The volume per atom, Young's modulus and transverse speed of sound shown here for 16 crystals of the Cu3Au type are calculated values. UPET was used, with PET-OMat-S as the method.

```
crystal  volume per atom (Å³)  Young's modulus (GPa)  transverse speed of sound (km/s)
TiAl3                    15.8                 159.45                             4.357
RhRu3                    13.8                 449.26                             3.862
AlNi3                    11.2                 218.81                             3.344
Co3W                     11.6                 329.77                             3.150
Co3Au                    12.7                 225.85                             2.671
AgRh3                    14.9                 203.54                             2.571
Fe3Sb                    13.6                 131.59                             2.427
ScGa3                    17.5                  90.35                             2.411
YGa3                     19.8                  81.99                             2.268
ScPt3                    16.0                 215.91                             2.243
Cu3Pt                    12.8                 167.59                             2.240
LaGa3                    22.5                  73.59                             2.101
MnPt3                    15.1                 196.79                             2.052
NiW3                     14.9                 175.88                             1.923
Pt3Sn                    16.7                 150.72                             1.774
InAg3                    19.0                  34.67                             1.127
```

Of all crystals in the table, AlNi3 has the smallest volume per atom (11.2 Å³) and LaGa3 the largest (22.5 Å³). Volume per atom and Young's modulus tend to run in opposite directions: where the volume per atom is larger, the Young's modulus is mostly lower. An exception is found for ScPt3 and Fe3Sb: the volume per atom of ScPt3 is larger (16.0 Å³ against 13.6 Å³), yet its Young's modulus is higher (215.91 GPa against 131.59 GPa). A mean volume per atom of 19.9 Å³ is found for the 3 crystals that contain gallium, compared with 14.5 Å³ for the rest.